## A comparison of surface energy and mean nearest-neighbour distance across films with (010) faces

The surface energy and mean nearest-neighbour distance of 9 films with (010) faces are given in the table below. None of these values is measured: each was calculated with PET-OMat-S in UPET 0.3.1.

```
crystal,crystal structure,film,surface energy (J/m²),mean nearest-neighbour distance (Å)
Ge5C3(010),Cm,6.7 Å,0.2,1.854
FeNiB(010),Ima2,10.0 Å,2.8,2.031
Rb4PdPtC4(010),C2/m,5.3 Å,0.2,2.097
ZrHf3CN(010),Amm2,11.3 Å,1.7,2.227
Si3Ge4Sn2C(010),Cm,3.9 Å,0.6,2.242
TaW(010),P2/m,6.8 Å,2.7,2.715
TiNbAl4(010),Amm2,7.8 Å,1.9,2.716
SrAl2Ga2(010),C2/m,6.6 Å,0.7,2.784
Ge2Sb2Te5(010),Cm,12.0 Å,0.1,2.824
```

Knowing the surface energy of a crystal in this table does not say much about its mean nearest-neighbour distance. Taking the 3 crystals that contain germanium on their own gives a mean surface energy of 0.3 J/m², while the rest of the table averages 1.7 J/m². Of the crystals in the table, FeNiB(010) has the highest surface energy (2.8 J/m²) and Ge2Sb2Te5(010) has the lowest surface energy (0.1 J/m²).